# Density, formation energy and volume per atom of crystals that contain indium

We calculated the density, formation energy and volume per atom of 14 crystals that contain indium with PBE+D3(BJ), using VASP, and list them in the table. Only the mean atomic mass is not a calculated result. It is obtained from the formula.

| crystal | mean atomic mass (u) | density (g/cm³) | formation energy (eV/atom) | volume per atom (Å³) |
|---|---|---|---|---|
| InCuO2 (P4mm) | 52.6 | 7.191 | -0.7373 | 12.14 |
| InB5P2N4 (Amm2) | 23.9 | 3.191 | 0.0115 | 12.44 |
| InB7P4N4 (Pmm2) | 23.2 | 3.012 | -0.2844 | 12.76 |
| AlInO2 (P4/mmm) | 43.4 | 5.063 | -1.5306 | 14.25 |
| Al3In3P2N4 (P3m1) | 45.3 | 4.915 | -0.4080 | 15.30 |
| InP (P4/nmm) | 72.9 | 5.667 | 0.1305 | 21.36 |
| GaInS2 (P3m1) | 62.2 | 4.357 | -0.6218 | 23.69 |
| AlIn4SbAs2P2 (C2) | 82.0 | 5.030 | -0.1933 | 27.06 |
| AlIn4SbAs4 (I-4) | 90.8 | 5.318 | -0.1809 | 28.34 |
| InPTe2S2 (C2) | 77.5 | 4.394 | -0.1333 | 29.29 |
| Al2In2Sb3As (Cmm2) | 90.5 | 4.976 | -0.0894 | 30.19 |
| LiInBi4Sb4Te14 (P2/m) | 134.6 | 7.120 | -0.2353 | 31.40 |
| ScIn2Sb2As (P-6m2) | 98.8 | 4.952 | -0.1487 | 33.15 |
| In4I3Cl (P3m1) | 109.4 | 4.931 | -0.6136 | 36.85 |

Among these crystals, InCuO2 has the smallest volume per atom, 12.14 Å³, and In4I3Cl the largest, 36.85 Å³. On the whole, the volume per atom is larger where the mean atomic mass is higher, although the rule is not strict.

Not every pair fits, however. Compared with InB7P4N4, InCuO2 has the higher mean atomic mass, 52.6 u against 23.2 u, and still its volume per atom of 12.14 Å³ is smaller than the 12.76 Å³ of InB7P4N4. A mean volume per atom of 13.50 Å³ belongs to the 3 crystals that contain nitrogen, and one of 26.16 Å³ to all the others.